Each row holds one of 16 crystals of space group P4/mmm. The columns give density, formation energy and volume per atom. The values come from calculations with r2SCAN in the unnamed plane-wave code.

| crystal | density (g/cm³) | formation energy (eV/atom) | volume per atom (Å³) |
|---|---|---|---|
| TaNb4Mo5 | 10.29 | -0.145 | 16.667 |
| Ba3ZrPb2O9 | 7.61 | -2.468 | 15.448 |
| CaSn2PbO6 | 7.28 | -1.938 | 13.242 |
| Sr2ZrTiO6 | 5.21 | -3.486 | 13.082 |
| Cs2AuPI6 | 5.32 | -0.864 | 39.142 |
| GaInTeSe | 6.29 | -0.337 | 25.811 |
| TiAl5Rh | 4.24 | -0.612 | 15.970 |
| K4Cd2CS2 | 3.16 | -0.100 | 26.728 |
| MgZn3O4 | 6.14 | -1.892 | 9.620 |
| Al5Ni2Cu3 | 5.92 | -0.398 | 12.425 |
| Ta3Co2Cu | 14.17 | 0.057 | 14.147 |
| In2Ru | 8.69 | -0.167 | 21.056 |
| TiVB2 | 4.72 | -0.434 | 10.582 |
| ZnHgS2 | 7.27 | -0.303 | 18.845 |
| LiPb2BiO6 | 8.18 | -0.905 | 14.740 |
| La2Y2O | 5.99 | -1.169 | 26.139 |

The formation energy does not follow the density in any clear way here. The mean density is 4.72 g/cm³ for crystals that contain titanium. There are 3 of them. The remaining crystals average 7.41 g/cm³.

At 14.17 g/cm³, Ta3Co2Cu has the highest density in the table. At the other end stands K4Cd2CS2, with 3.16 g/cm³. The density hardly separates CaSn2PbO6 (7.28 g/cm³) from ZnHgS2 (7.27 g/cm³). The formation energy does, at -1.938 eV/atom against -0.303 eV/atom.